**Maximum zone-centre phonon frequency without LO shift and mean nearest-neighbour distance of crystals of space group R3m**

The table lists maximum zone-centre phonon frequency without LO shift and mean nearest-neighbour distance for 13 crystals of space group R3m, calculated with PBE in SIESTA 5.4.2.

```
crystal	max. phonon at Γ, no LO shift (cm⁻¹)	mean nearest-neighbour distance (Å)
AlGaPN	648	2.0603
BaTiO3	537	2.0612
VNiF	458	2.1907
CoAuSe2	293	2.3177
CdCuS2	298	2.3744
GaInP2	339	2.4503
AlGaSbP	366	2.4820
GaInSbP	320	2.5303
AlInSbAs	335	2.5958
MgCdSe2	275	2.6329
NaAuBrCl	212	2.6987
NaCuBrCl	179	2.7103
HgPb3Te4	132	3.0472
```

The table shows mean nearest-neighbour distance falling as maximum zone-centre phonon frequency without LO shift rises. Crystals with a higher maximum zone-centre phonon frequency without LO shift mostly have a smaller mean nearest-neighbour distance. The tendency does not hold for AlGaSbP and CoAuSe2. Despite a higher maximum zone-centre phonon frequency without LO shift (366 cm⁻¹ against 293 cm⁻¹), AlGaSbP has a larger mean nearest-neighbour distance, 2.4820 Å against 2.3177 Å. The same break in the trend shows for AlInSbAs and CdCuS2. The maximum zone-centre phonon frequency without LO shift of AlInSbAs is higher, 335 cm⁻¹ against 298 cm⁻¹, while its mean nearest-neighbour distance (2.5958 Å) is larger than that of CdCuS2 (2.3744 Å). The largest mean nearest-neighbour distance in the table belongs to HgPb3Te4 (3.0472 Å), the smallest to AlGaPN (2.0603 Å).